Crystals that contain phosphorus: Debye temperature, longitudinal speed of sound, Young's modulus and formation energy

The values in the table come from MACE-MPA-0 calculations in MACE 0.3.16 and give the Debye temperature, longitudinal speed of sound, Young's modulus and formation energy of 12 crystals that contain phosphorus.

```
crystal         structure  elastic Debye temperature (K)  longitudinal speed of sound (km/s)  Young's modulus (GPa)  formation energy (eV/atom)
Mo2AsP             Pmn2_1                         501.75                                6.71                    290                     −0.4438
Nb2AsP               Pmm2                         475.84                                6.63                    251                     −0.8008
ZrCoP        half-Heusler                         411.80                                6.47                    165                     −0.8488
Sr2ZrHfP4             P-1                         358.85                                5.30                    122                     −1.0542
Al2Ga3InP6             C2                         403.80                                6.22                    106                     −0.4508
Al3Ga2As3P2            Cm                         380.62                                5.99                    102                     −0.4779
Ga3P2N             Cmc2_1                         375.14                                5.11                     98                     −0.3223
Eu3Zn6AsP5           P31m                         298.35                                4.35                     90                     −0.7373
AlGa3Sb2P2           Amm2                         304.91                                4.85                     83                     −0.2684
Al4Sb2AsP             R3m                         312.61                                5.28                     75                     −0.3029
Li16Nb2P8O            R-3                         486.82                                6.46                     74                     −0.8296
Al2In5As5P2           R3m                         256.14                                4.48                     66                     −0.2882
```

Mo2AsP has the highest Debye temperature in the table, 501.75 K, and Al2In5As5P2 has the lowest, 256.14 K. Where the Debye temperature is higher, the longitudinal speed of sound is mostly higher too.

An exception is Ga3P2N: its Debye temperature of 375.14 K is higher than that of Sr2ZrHfP4 (358.85 K), while its longitudinal speed of sound of 5.11 km/s is lower than that of Sr2ZrHfP4 (5.30 km/s). Of the crystals in the table, 5 contain aluminium. Their mean Debye temperature is 331.62 K, that of the others 415.51 K.

The calculations do not establish that all of these crystals can be made. Several of them exist only in theory.